Point defects in crystals that contain nitrogen: maximum atomic spin moment, defect formation energy and maximum gap near the Fermi level

Below you'll find 11 point defects in crystals that contain nitrogen with their maximum atomic spin moment, defect formation energy and maximum gap near the Fermi level. These are calculated values. The method was PBE, run in VASP 6.6.1.

```
crystal,crystal structure,defect,max. spin moment of an atom (μB),defect formation energy (eV),max. gap near the Fermi level (eV)
LiSiNO,Pca2_1,"Li-on-Si antisite, cell of 32 atoms",0.5,8.43,4.725
AlB2N3,Cmc2_1,"Al vacancy, cell of 47 atoms",0.4,5.88,3.894
Al2GaN3,Cm,"Ga vacancy (site 2 of 2), cell of 23 atoms",0.5,7.05,1.889
Si3N4,I-43d,"Si-on-N antisite, cell of 28 atoms",0.2,5.75,1.794
Hf5GeN8,I-4,"Hf vacancy (site 1 of 2), cell of 27 atoms",0.5,11.07,1.519
ScAl3N4,Pmm2,"N vacancy (next to 2 Al and 2 Sc), cell of 31 atoms",0.1,4.29,0.928
B4P3N,Pmm2,"B interstitial, cell of 33 atoms",0.2,1.11,0.705
Al3Ga2InN6,P3m1,"Al interstitial, cell of 49 atoms",0.1,5.47,0.552
Sr2LiCoN2,P4_2/mnm,"Li-on-Co antisite, cell of 24 atoms",1.5,0.36,0.399
Al2PN,R3m,"P vacancy, cell of 27 atoms",0.1,1.38,0.376
Sc4InN5,Immm,"N interstitial, cell of 31 atoms",0.2,3.52,0.308
```

Crystals with a higher defect formation energy mostly have a larger maximum gap near the Fermi level as well. It is a tendency, not a strict rule. The Hf vacancy in Hf5GeN8 and the Al vacancy in AlB2N3 go against this. The Hf vacancy in Hf5GeN8 has the higher defect formation energy, 11.07 eV against 5.88 eV. Yet its maximum gap near the Fermi level is smaller, 1.519 eV against 3.894 eV. Another exception is the N interstitial in Sc4InN5 compared with the B interstitial in B4P3N. The N interstitial in Sc4InN5 has the higher defect formation energy, at 3.52 eV against 1.11 eV. Its maximum gap near the Fermi level is nonetheless smaller, at 0.308 eV against 0.705 eV for the B interstitial in B4P3N. The maximum gap near the Fermi level of the Li-on-Si antisite in LiSiNO is the largest here, 4.725 eV. The maximum gap near the Fermi level of the N interstitial in Sc4InN5 is the smallest, 0.308 eV.

These are neutral defects. The energies are given for atoms exchanged with the pure elements.